### Maximum shift of a host atom, maximum gap near the Fermi level and outward shift of the neighbours for a set of point defects in crystals that contain gallium

For 8 point defects in crystals that contain gallium, the maximum shift of a host atom, maximum gap near the Fermi level and outward shift of the neighbours were calculated with r2SCAN using VASP 6.6.1 and are given below.

```
crystal     crystal structure                                             defect  max. shift of a host atom (Å)  max. gap near the Fermi level (eV)  mean outward shift of neighbours (Å)
Ga5As4P                    Cm         As vacancy (site 1 of 4), cell of 29 atoms                          0.723                               0.495                                  -0.2
GaSb                 wurtzite                Ga-on-Sb antisite, cell of 36 atoms                          0.177                               0.216                                  -0.2
ScAl2GaSe6                 R3  Ga-on-Al antisite (site 1 of 2), cell of 40 atoms                          0.047                               0.954                                   0.0
AlGaInAs3                P3m1                       Al vacancy, cell of 23 atoms                          0.210                               0.537                                  -0.1
GaInAs2                   R3m                As-on-Ga antisite, cell of 28 atoms                          0.178                               0.666                                   0.1
Sc3GaN4                P4/mmm  Ga-on-Sc antisite (site 2 of 2), cell of 32 atoms                          0.031                               0.968                                   0.0
GaAlN2                     Cm          N vacancy (site 2 of 6), cell of 35 atoms                          0.119                               2.394                                   0.0
ScGaN2                   P3m1                Ga-on-Sc antisite, cell of 36 atoms                          0.118                               2.535                                  -0.1
```

Crystals with a larger maximum gap near the Fermi level tend to have a smaller maximum shift of a host atom. One departure is seen for the Al vacancy in AlGaInAs3, whose maximum gap near the Fermi level of 0.537 eV is larger than the 0.216 eV of the Ga-on-Sb antisite in GaSb, while its maximum shift of a host atom of 0.210 Å is larger than the 0.177 Å of the Ga-on-Sb antisite in GaSb. A mean maximum shift of a host atom of 0.370 Å is found for the 3 crystals that contain arsenic. The others average 0.098 Å. Values of maximum shift of a host atom extend from 0.031 Å, calculated for the Ga-on-Sc antisite in Sc3GaN4, up to 0.723 Å, calculated for the As vacancy in Ga5As4P.